Calculated densities of states near the Fermi level of crystals of space group P4/mmm

For 20 crystals of space group P4/mmm, the table shows the densities of states near the Fermi level. These were obtained from r2SCAN calculations in VASP. All structures had first been relaxed with PBEsol. The mean atomic mass follows directly from the formula. No calculation is needed for it.

| crystal | mean atomic mass (u) | DOS within 0.2 eV of the Fermi level (states/eV per atom) |
|---|---|---|
| Ca2TiMoO6 | 32.0 | 0.23 |
| Sr2VGaO6 | 39.2 | 0.09 |
| Al3NiCu2 | 44.5 | 0.19 |
| TiCdSO2 | 44.9 | 0.09 |
| Sr2TiTaO6 | 50.0 | 0.20 |
| NaInO | 51.3 | 0.20 |
| TiCdSeO2 | 54.2 | 0.12 |
| TiCdTeO2 | 64.0 | 0.21 |
| HfWO4 | 71.1 | 0.65 |
| Ru2SiGe | 75.7 | 0.15 |
| NbPb2BiO6 | 81.2 | 0.20 |
| TaPb2BiO6 | 90.0 | 0.18 |
| TiRu6Mo | 93.8 | 1.12 |
| Nb4Cu3Ir | 94.3 | 0.69 |
| GaSb | 95.7 | 0.44 |
| Ba2ZrSnSe6 | 95.8 | 0.35 |
| HgSnS2 | 95.9 | 0.22 |
| CdSiSb2 | 96.0 | 0.46 |
| ScTa | 113.0 | 1.00 |
| Sr5AlHg4 | 126.7 | 0.59 |

Most crystals with a higher mean atomic mass also have a higher density of states near the Fermi level. The rule is not strict. The tendency fails for Ru2SiGe and Ca2TiMoO6. Of the two, Ru2SiGe has the higher mean atomic mass, with 75.7 u against 32.0 u. But the density of states near the Fermi level of Ru2SiGe is lower: 0.15 states/eV per atom against 0.23 states/eV per atom.